Minimum optical phonon frequency and maximum zone-centre phonon frequency without LO shift for crystals that contain potassium

The table lists minimum optical phonon frequency and maximum zone-centre phonon frequency without LO shift for 11 crystals that contain potassium. I calculated all values with SevenNet-0 in SevenNet.

| crystal | structure | min. optical phonon at Γ (cm⁻¹) | max. phonon at Γ, no LO shift (cm⁻¹) |
|---|---|---|---|
| K2BaGeO4 | I-4 | 55.6 | 681 |
| KLiTaNbO6 | R3 | 38.1 | 898 |
| KAlTe2 | P3m1 | 31.9 | 335 |
| K4TeO5 | P-1 | 23.2 | 638 |
| K2Al2TeSO2 | Pmm2 | 17.6 | 591 |
| K3LaI6 | Fm-3m | −31.5 | 128 |
| KScZr2O6 | Amm2 | −56.6 | 772 |
| KBaGeO3F | P-6m2 | −75.0 | 768 |
| KZr2TiO6 | Amm2 | −133.7 | 712 |
| KScHf2O6 | P4/mmm | −264.4 | 826 |
| KP2 | cubic Laves | −474.6 | 208 |

The minimum optical phonon frequency ranges from −474.6 cm⁻¹ for KP2 to 55.6 cm⁻¹ for K2BaGeO4. There is no obvious link between the maximum zone-centre phonon frequency without LO shift and the minimum optical phonon frequency in these data.

I report imaginary phonon frequencies as negative numbers here. Any such entry shows that the structure is not stable as given.